Calculations with HSE06+D3(BJ) in the unnamed code have now been completed for 12 point defects in crystals that contain oxygen, and the table presents the resulting maximum gap near the Fermi level and maximum atomic spin moment. Before the present calculations, PBEsol had been used to relax the crystal structures.

| crystal | crystal structure | defect | max. gap near the Fermi level (eV) | max. spin moment of an atom (μB) |
|---|---|---|---|---|
| ThO2 | I4/mmm | F-doped, −2% biaxial strain in the (001) plane, cell of 24 atoms | 5.50 | 0.030 |
| ScAlO3 | R3c | Sc vacancy, cell of 39 atoms | 4.91 | 0.611 |
| LiTaO3 | R3c | Ti-doped, cell of 40 atoms | 4.65 | 0.217 |
| Zn2AsHO5 | P-1 | Si-doped, cell of 36 atoms | 3.93 | 0.344 |
| TaNbAl2O8 | Cm | Cd-doped, cell of 36 atoms | 3.68 | 0.435 |
| Ba2LaTaO6 | C2/m | Ag-doped, cell of 40 atoms | 3.56 | 0.336 |
| AlGaO3 | Cm | Ga vacancy (6-fold site), cell of 29 atoms | 3.45 | 0.645 |
| ScGaIn2O6 | R3 | Hg-doped, cell of 40 atoms | 2.86 | 0.151 |
| ScZnInO4 | R3m | Zn vacancy, cell of 48 atoms | 2.69 | 0.386 |
| Lu2NbVO8 | I-4 | Li interstitial, cell of 25 atoms | 2.42 | 0.722 |
| Mg2Zn3CdO6 | R3 | Zn vacancy, cell of 23 atoms | 1.68 | 0.592 |
| InCuO2 | R-3m | Hg-doped, cell of 28 atoms | 0.91 | 0.184 |

The values of maximum atomic spin moment and maximum gap near the Fermi level do not appear to be related in any systematic way here.